### Computed formation energy, density of states at the Fermi level and volume per atom across crystals that contain copper

Calculations with LDA in GPAW 26.7.0 provided the formation energy, density of states at the Fermi level and volume per atom of 6 crystals that contain copper, which are summarized in the table below. Only the mean atomic mass is not a calculated quantity here. It is fixed by the formula.

```
crystal  structure  formation energy (eV/atom)  DOS at the Fermi level (states/eV per atom)  volume per atom (Å³)  mean atomic mass (u)
InCuS         Cmme                      -0.026                                          0.2                  24.8                    70
CuW           Cmme                       0.229                                          0.5                  13.4                   124
Al2CuRu     P4/mmm                      -0.508                                          0.3                  12.7                    55
NiCu     CsCl type                       0.088                                          1.4                  10.5                    61
NiCu       WC type                       0.022                                          0.7                  10.4                    61
NiCu          R-3m                       0.006                                          0.7                  10.4                    61
```

Among these crystals, NiCu (CsCl type) has the highest density of states at the Fermi level (1.4 states/eV per atom), while InCuS has the lowest (0.2 states/eV per atom). There is a general tendency for the density of states at the Fermi level to be lower in crystals whose volume per atom is larger. Not every pair follows the rule. For NiCu (CsCl type) the volume per atom is 10.5 Å³ and for NiCu (WC type) it is 10.4 Å³, yet the density of states at the Fermi level of NiCu (CsCl type) (1.4 states/eV per atom) is higher than that of NiCu (WC type) (0.7 states/eV per atom). A similar volume per atom does not imply a similar density of states at the Fermi level here. For NiCu (CsCl type) the volume per atom is 10.5 Å³ and the density of states at the Fermi level 1.4 states/eV per atom, for NiCu (R-3m) the volume per atom is 10.4 Å³ and the density of states at the Fermi level 0.7 states/eV per atom.